**Lattice parameter a, density, Poisson's ratio and transverse speed of sound computed for crystals of space group Pm-3m that contain fluorine**

This table contains calculated values of the lattice parameter a, density, Poisson's ratio and transverse speed of sound for 15 crystals of space group Pm-3m that contain fluorine. The calculations were made with PET-OMAD-S in UPET.

<table>
<tr><th>crystal</th><th>a (Å)</th><th>density (g/cm³)</th><th>Poisson's ratio</th><th>transverse speed of sound (km/s)</th></tr>
<tr><td>Rb4BrF3</td><td>6.1125</td><td>3.5</td><td>0.29</td><td>1.81</td></tr>
<tr><td>Na4H3F</td><td>4.7462</td><td>1.8</td><td>0.17</td><td>3.67</td></tr>
<tr><td>CsRb3F4</td><td>5.7127</td><td>4.1</td><td>0.28</td><td>1.81</td></tr>
<tr><td>K4HF3</td><td>5.3559</td><td>2.3</td><td>0.25</td><td>2.61</td></tr>
<tr><td>Sr3CaF8</td><td>5.6751</td><td>4.1</td><td>0.28</td><td>2.99</td></tr>
<tr><td>Rb4Br3F</td><td>6.6622</td><td>3.4</td><td>0.27</td><td>1.57</td></tr>
<tr><td>RbK3F4</td><td>5.4003</td><td>2.9</td><td>0.28</td><td>2.37</td></tr>
<tr><td>K4IF3</td><td>6.0789</td><td>2.5</td><td>0.26</td><td>2.12</td></tr>
<tr><td>K4H3F</td><td>5.5067</td><td>1.8</td><td>0.21</td><td>2.57</td></tr>
<tr><td>K4ClF3</td><td>5.6560</td><td>2.3</td><td>0.25</td><td>2.49</td></tr>
<tr><td>HgPb3F8</td><td>5.8011</td><td>8.3</td><td>0.40</td><td>1.43</td></tr>
<tr><td>KNa3F4</td><td>4.8808</td><td>2.6</td><td>0.25</td><td>3.11</td></tr>
<tr><td>Cs3LiF4</td><td>5.7551</td><td>4.2</td><td>0.29</td><td>1.74</td></tr>
<tr><td>CsLi3F4</td><td>5.0727</td><td>2.9</td><td>0.29</td><td>2.58</td></tr>
<tr><td>BaSr3F8</td><td>5.8610</td><td>4.6</td><td>0.30</td><td>2.60</td></tr>
</table>

The Poisson's ratio mostly increases along with the density. CsRb3F4 does not follow this tendency. Compared with CsLi3F4, it has the higher density (4.1 g/cm³ against 2.9 g/cm³), but the lower Poisson's ratio (0.28 against 0.29). The Poisson's ratio ranges from 0.17 for Na4H3F to 0.40 for HgPb3F8. A mean Poisson's ratio of 0.21 is found for the 3 crystals that contain hydrogen, compared with 0.29 for the rest.